## Computed band gap, density and volume per atom in a set of crystals of space group I-4m2

Calculations with PBE in VASP 6.6.1 gave the band gap, density and volume per atom of 8 crystals of space group I-4m2, which are collected in the table. The mean atomic mass in the table is not a result of the calculations. It follows directly from the chemical formula.

```
crystal    mean atomic mass (u)  band gap (eV)  density (g/cm³)  volume per atom (Å³)
Al2InSb3                   89.0           0.57             4.60                 32.12
ZnCd2Se3                   87.9           0.61             5.29                 27.60
Ga5Sb3As2                  86.4           0.00             5.24                 27.39
ScAs2                      64.9           0.00             4.32                 24.97
Zn2Be3Se5                  55.3           2.36             4.64                 19.79
Al2BP3                     26.3           0.90             2.48                 17.63
BeSi                       18.5           0.00             2.06                 14.93
TaH                        91.0           0.00            14.55                 10.38
```

The volume per atom does not follow the band gap in any evident way here.

With PBE, calculated band gaps tend to fall below the measured values.